For 9 crystals that contain nickel, the table lists the minimum optical phonon frequency, longitudinal speed of sound and formation energy as computed with MACE-MPA-0. I ran all calculations in MACE 0.3.16.

| crystal | structure | min. optical phonon at Γ (cm⁻¹) | longitudinal speed of sound (km/s) | formation energy (eV/atom) |
|---|---|---|---|---|
| In2NiCu | P2/m | 43.64 | 4.12 | -0.1004 |
| NiRu2SiGe2 | P3m1 | 68.96 | 4.86 | -0.2044 |
| CoNiPd2 | P3m1 | 65.19 | 4.90 | 0.0618 |
| AlInNi2 | P4/mmm | 71.32 | 5.19 | -0.2888 |
| Fe2Ni6Pd3Pt | Pmm2 | 78.00 | 5.28 | -0.0453 |
| Co2Ni4PdPt | Pmmm | 102.95 | 5.48 | -0.0001 |
| NiPtRu2 | P2/m | 66.45 | 5.67 | 0.1143 |
| VCo2NiSi2 | P2_1/m | 111.90 | 6.54 | -0.5241 |
| Co3Ni2Si10 | C2/m | 109.07 | 7.61 | -0.4599 |

I observe a tendency for the minimum optical phonon frequency to increase along with the longitudinal speed of sound, with some exceptions. An exception: NiPtRu2 has a higher longitudinal speed of sound than AlInNi2 (5.67 km/s against 5.19 km/s), yet its minimum optical phonon frequency of 66.45 cm⁻¹ is lower than the 71.32 cm⁻¹ of AlInNi2.